Calculations with PBEsol in GPAW 26.7.0 give the bulk modulus and formation energy of 9 crystals of space group Imm2, collected in the table below.

```
crystal     bulk modulus (GPa)  formation energy (eV/atom)
Mg3TeSeS                    46                     -1.1239
TaNbP2                     212                     -1.0729
MgZn2Se3                    59                     -0.8396
Al3SbAs2                    65                     -0.3115
In3As2P                     60                     -0.2074
In5SbAs4                    54                     -0.1716
Ga2InSb2As                  54                     -0.1605
In2BSbAs2                   63                      0.0413
Si3GeSn2                    68                      0.1224
```

TaNbP2 tops the list for bulk modulus with 212 GPa, while Mg3TeSeS comes last with 46 GPa. Whatever connection there may be between bulk modulus and formation energy, it does not show up in these numbers. In bulk modulus, MgZn2Se3 and In3As2P hardly differ (59 GPa and 60 GPa), yet the formation energy of MgZn2Se3 is -0.8396 eV/atom while that of In3As2P is -0.2074 eV/atom.